Formation energy and lattice parameter a of crystals of space group P3_212

For 6 crystals of space group P3_212, the table gives formation energy and lattice parameter a as calculated with r2SCAN in GPAW. The mean atomic mass follows directly from each formula.

| crystal | formation energy (eV/atom) | mean atomic mass (u) | a (Å) |
|---|---|---|---|
| TiTaSi | −0.41 | 85.6 | 4.86 |
| AlMoSi | −0.41 | 50.3 | 4.73 |
| TaSiGe | −0.31 | 93.9 | 4.88 |
| HfTaSi | −0.30 | 129.2 | 5.05 |
| AlMoGe | −0.28 | 65.2 | 4.82 |
| TaSiC | 0.44 | 73.7 | 4.60 |

Lattice parameter a and mean atomic mass tend to rise together, with a larger lattice parameter a mostly paired with a higher mean atomic mass. Against this tendency, AlMoSi has a larger lattice parameter a than TaSiC (4.73 Å against 4.60 Å) and yet a lower mean atomic mass (50.3 u against 73.7 u). The lattice parameter a is largest for HfTaSi and smallest for TaSiC, at 5.05 Å and 4.60 Å.